Calculated formation energy and mean nearest-neighbour distance for crystals of space group P2/c

The table below lists the formation energy and mean nearest-neighbour distance of 10 crystals of space group P2/c, all calculated with r2SCAN in the unnamed code.

<table>
<tr><th>crystal</th><th>formation energy (eV/atom)</th><th>mean nearest-neighbour distance (Å)</th></tr>
<tr><td>HfTiO4</td><td>-3.5291</td><td>1.95</td></tr>
<tr><td>ScTaO4</td><td>-3.4867</td><td>1.95</td></tr>
<tr><td>NaInW2O8</td><td>-2.2642</td><td>1.89</td></tr>
<tr><td>ZnSnO3</td><td>-1.5847</td><td>2.00</td></tr>
<tr><td>MgWS4</td><td>-0.7841</td><td>2.32</td></tr>
<tr><td>MgWSe4</td><td>-0.5370</td><td>2.46</td></tr>
<tr><td>NiWS4</td><td>-0.4180</td><td>2.30</td></tr>
<tr><td>CaCuAuSn2</td><td>-0.4160</td><td>2.74</td></tr>
<tr><td>NiWSe4</td><td>-0.2211</td><td>2.42</td></tr>
<tr><td>Mg2ZnSi2</td><td>0.1018</td><td>2.55</td></tr>
</table>

Across the table, the formation energy ranges from -3.5291 eV/atom for HfTiO4 to 0.1018 eV/atom for Mg2ZnSi2. As a rule, though not in every case, the crystals with a higher formation energy are also those with a larger mean nearest-neighbour distance. NaInW2O8 and HfTiO4 run against this tendency. Although the formation energy of NaInW2O8 is higher, -2.2642 eV/atom as against -3.5291 eV/atom, its mean nearest-neighbour distance (1.89 Å) is smaller than that of HfTiO4 (1.95 Å). The 4 crystals that contain oxygen have a mean formation energy of -2.7162 eV/atom, compared with -0.3791 eV/atom for the others.